# Calculated maximum atomic spin moment and Young's modulus of crystals that contain cobalt

For 14 crystals that contain cobalt, the maximum atomic spin moment and Young's modulus were calculated with PBE, using the unnamed plane-wave code. The table collects the results.

| crystal | structure | max. spin moment of an atom (μB) | Young's modulus (GPa) |
|---|---|---|---|
| MgCo2O3 | P3m1 | 2.363 | 75.1 |
| CoNiF4 | Cmmm | 2.503 | 80.5 |
| CoCO3 | R-3c | 2.488 | 132.0 |
| InFe2Co4Sb | R-3m | 2.946 | 151.6 |
| LuMnCoSi2 | I-4m2 | 1.721 | 157.0 |
| Al2CoCu | P4/mmm | 0.536 | 183.8 |
| CoO | R-3m | 2.344 | 193.1 |
| TiCo2Sn | Heusler | 1.068 | 201.4 |
| TaCo | CsCl type | 1.473 | 205.2 |
| FeCo2Si | Heusler | 2.774 | 231.6 |
| MnCoNi6 | P4/mmm | 3.284 | 246.1 |
| AlFe3Co4 | Im-3m | 2.804 | 249.7 |
| Be3CoO4 | I-42m | 2.258 | 255.3 |
| Co5Rh | Pmm2 | 1.859 | 263.2 |

Sorting by maximum atomic spin moment leaves the Young's modulus without a recognisable pattern. The highest Young's modulus belongs to Co5Rh (263.2 GPa), the lowest Young's modulus to MgCo2O3 (75.1 GPa). The maximum atomic spin moment hardly separates MgCo2O3 from CoO (2.363 μB against 2.344 μB). Their Young's moduli, 75.1 GPa and 193.1 GPa, differ clearly.